**Table of band gap and mean nearest-neighbour distance for crystals that contain cadmium**

Listed are 10 crystals that contain cadmium with their band gap and mean nearest-neighbour distance, all calculated with rev-vdW-DF2 as implemented in CP2K.

| crystal | structure | band gap (eV) | mean nearest-neighbour distance (Å) |
|---|---|---|---|
| Cd4Hg2Te4SeS | C2 | 0.00 | 2.742 |
| Cd2SeS | P4/nmm | 0.00 | 2.732 |
| Cd3Se2S | Immm | 0.00 | 2.790 |
| Cd2TeS | P4/mmm | 0.00 | 2.920 |
| Cd2HgS3 | Cmc2_1 | 0.44 | 2.566 |
| CdPbS2 | C2/m | 0.68 | 2.747 |
| Zn3CdTe4 | P-43m | 0.83 | 2.710 |
| CdSnO2 | P4mm | 0.92 | 2.248 |
| Mg2CdS3 | I-4m2 | 2.15 | 2.491 |
| CdCN2 | R-3m | 2.25 | 1.530 |

Where the mean nearest-neighbour distance is larger, the band gap is mostly smaller. Compare CdPbS2 with Cd2SeS: the mean nearest-neighbour distance is 2.747 Å against 2.732 Å, while the band gap is 0.68 eV against 0.00 eV, so the band gap of CdPbS2 is larger despite its larger mean nearest-neighbour distance.